The values below are calculated, not measured. They give the maximum zone-centre phonon frequency without LO shift, formation energy, density and volume per atom of 6 crystals that contain nitrogen, from PBEsol runs in Quantum ESPRESSO 7.5.

| crystal | max. phonon at Γ, no LO shift (cm⁻¹) | formation energy (eV/atom) | density (g/cm³) | volume per atom (Å³) |
|---|---|---|---|---|
| VN (rock salt) | 393.3 | -1.204 | 6.4 | 8.44 |
| W2MoN3 (P-6m2) | 504.1 | -0.405 | 13.9 | 10.04 |
| ScN (rock salt) | 304.5 | -2.122 | 4.4 | 11.13 |
| YGa2N3 (Immm) | 596.7 | -0.651 | 6.7 | 11.19 |
| CdSiN2 (R3m) | 1065.5 | -0.221 | 5.8 | 12.10 |
| ScIn5N6 (P-4m2) | 608.8 | -0.313 | 6.4 | 15.19 |

As a rule, the maximum zone-centre phonon frequency without LO shift is higher where the formation energy is higher. The rule does not always hold. Compare W2MoN3 and YGa2N3: formation energy -0.405 eV/atom and -0.651 eV/atom, maximum zone-centre phonon frequency without LO shift 504.1 cm⁻¹ and 596.7 cm⁻¹. Here the crystal with the higher formation energy has the lower maximum zone-centre phonon frequency without LO shift, against the trend. Of all crystals here, CdSiN2 has the highest formation energy. Its value is -0.221 eV/atom. The lowest formation energy belongs to ScN, with -2.122 eV/atom.